Worked example: change in volume per atom, distance to the site's neighbours and maximum gap near the Fermi level of point defects in crystals that contain aluminium

We start from a table of 10 point defects in crystals that contain aluminium. The columns give the change in volume per atom, distance to the site's neighbours and maximum gap near the Fermi level, which were obtained from PBEsol calculations run in VASP.

| crystal | crystal structure | defect | change in volume (%) | mean distance to neighbours (Å) | max. gap near the Fermi level (eV) |
|---|---|---|---|---|---|
| Na3AlP2 | Ibam | 25% Te | 10.086 | 2.813 | 1.3 |
| AlCuCl4 | P-42c | Sn-doped, cell of 24 atoms | 5.889 | 2.549 | 2.5 |
| AlAgS2 | I-42d | Se-doped, cell of 32 atoms | 0.926 | 2.498 | 1.8 |
| Al4Ga2As5P | Cm | Si-doped, cell of 36 atoms | 0.000 | 2.401 | 0.8 |
| YAl5N6 | P3m1 | Pb-doped, cell of 36 atoms | 3.285 | 2.305 | 0.8 |
| AlGa3P4 | Pmm2 | Si-doped, cell of 32 atoms | -0.888 | 2.276 | 1.4 |
| YAl7N8 | Cmmm | 12.5% C | 1.853 | 2.138 | 2.5 |
| Al2Ga3InN6 | P3m1 | C-doped, cell of 36 atoms | 0.264 | 2.005 | 1.2 |
| Al4Bi2O9 | Pbam | F-doped, cell of 30 atoms | 0.338 | 1.868 | 2.2 |
| AlH3 | Pnnm | 8.33% Ge | 2.003 | 1.760 | 1.8 |

Plotting maximum gap near the Fermi level against change in volume per atom for this table would show a scatter without a clear trend.